**Calculated ionisation energy and band gap for films with (110) faces**

Below are ionisation energy and band gap for 12 films with (110) faces. They come from calculations with r2SCAN, carried out in GPAW.

```
crystal       crystal structure             film  ionisation energy (eV)  band gap (eV)
CaBrCl(110)                P2/m           10.6 Å                    7.15          5.151
KCl(110)              rock salt            6.6 Å                    5.93          4.921
ZrSiO4(110)            I4_1/amd            4.7 Å                    8.08          4.353
LiI(110)              rock salt           10.6 Å                    6.03          4.234
Ta2O5(110)                 C2/c            9.1 Å                    6.86          3.473
SnC(110)            zinc blende  5.3 Å, H-capped                    4.83          2.588
TiO2(110)                rutile            9.7 Å                    7.70          1.760
CuPN2(110)                I-42d            9.3 Å                    5.61          1.716
AlAs(110)           zinc blende           12.0 Å                    5.62          1.392
AgInTe2(110)              I-42d            6.8 Å                    5.47          1.273
AlSb(110)           zinc blende            6.6 Å                    5.17          0.309
YN(110)               rock salt            8.6 Å                    2.63          0.189
```

ZrSiO4(110) has the highest ionisation energy here, at 8.08 eV, and YN(110) the lowest, at 2.63 eV. There is a tendency for ionisation energy and band gap to go up together, with some exceptions. TiO2(110) and KCl(110) go against this tendency. TiO2(110) has the higher ionisation energy (7.70 eV against 5.93 eV), yet its band gap is smaller (1.760 eV against 4.921 eV). For the 3 entries that contain oxygen, the mean ionisation energy is 7.55 eV. The remaining entries give 5.38 eV.